This page collects calculated change in volume per atom, maximum gap near the Fermi level and distance to the site's neighbours for 16 point defects in crystals that contain niobium. The calculations used PBEsol in VASP 6.6.1.

```
crystal,crystal structure,defect,change in volume (%),max. gap near the Fermi level (eV),mean distance to neighbours (Å)
Ba3SrNb2O9,P-3m1,"Ca-doped, cell of 30 atoms",-1.11,2.889,2.8818
LiNbO3,R3c,"Pd-doped, cell of 40 atoms",-1.06,1.351,1.9779
LaNbO4,I4_1/a,25% Ce,-0.85,3.790,2.4544
Li2TaNbO6,R3,"Mo-doped, cell of 40 atoms",-0.39,2.510,1.9574
Nb2O5,Pbam,"H-doped, cell of 28 atoms",-0.25,2.447,2.0010
BaNaHfNbO6,F-43m,"Ta-doped, cell of 40 atoms",0.06,2.487,1.9891
NbAlO4,C2/m,"Ta-doped, cell of 36 atoms",0.08,3.593,2.0088
LiNbCl6,R-3,"Ta-doped, cell of 32 atoms",0.20,2.108,2.3501
TaNbV2O10,P4,10% N,0.65,0.786,1.7576
TaNbO5,P2_1/m,10% N,0.73,0.672,2.0672
ScNbPb2O6,Amm2,8.33% N,0.73,1.884,2.2078
NbFeSb,half-Heusler,"Pb-doped, cell of 24 atoms",0.74,0.489,2.6057
Li2NbBiO6,R-3,"Hf-doped, cell of 40 atoms",1.08,1.407,2.0545
LuNbSi2O8,I-4m2,"Fe-doped, cell of 36 atoms",1.11,0.645,1.7221
Ba2ScNbO6,Fm-3m,8.33% Cl,5.70,2.467,2.3861
NbNO,P2_1/c,25% P,12.36,0.256,2.2683
```

In this table, the maximum gap near the Fermi level tends to drop as the change in volume per atom rises. An example against the trend: Ba2ScNbO6 with 8.33% Cl has a change in volume per atom of 5.70 %, TaNbV2O10 with 10% N one of 0.65 %. The maximum gap near the Fermi level of Ba2ScNbO6 with 8.33% Cl is 2.467 eV, which is larger than 0.786 eV for TaNbV2O10 with 10% N.